Using GPAW 26.7.0 with r2SCAN, maximum atomic spin moments were calculated for 13 crystals of two elements. The table gives the results. Relaxation of the structures was done separately, with PBEsol, before the runs listed here. The mean atomic mass is not a calculated result. It follows directly from the formula.

| crystal | max. spin moment of an atom (μB) | mean atomic mass (u) |
|---|---|---|
| Mn3O4 (Fdd2) | 4.2 | 32.7 |
| MnTe2 (Pa-3) | 3.6 | 103.4 |
| Mn3Pt (P-4m2) | 3.4 | 90.0 |
| FeAg3 (Cu3Au type) | 3.1 | 94.9 |
| FeAg (P4/mmm) | 3.0 | 81.9 |
| FePb (P6/mmm) | 2.7 | 131.5 |
| TaCo7 (P4/mmm) | 2.1 | 74.2 |
| CoNi (P4/mmm) | 2.0 | 58.8 |
| Co7Ni (Fm-3m) | 1.9 | 58.9 |
| ZnCo (WC type) | 1.8 | 62.2 |
| MnGa4 (Im-3m) | 1.8 | 66.8 |
| MnP (Pnma) | 1.7 | 43.0 |
| CeTe (rock salt) | 0.9 | 133.9 |

At 4.2 μB, the maximum atomic spin moment of Mn3O4 is the largest in the set, while CeTe sits at the bottom with 0.9 μB. Plotted against each other, mean atomic mass and maximum atomic spin moment show no clear pattern for these crystals. Compare FePb and CeTe. Their mean atomic masses almost match (131.5 u, 133.9 u), while their maximum atomic spin moments differ clearly (2.7 μB, 0.9 μB).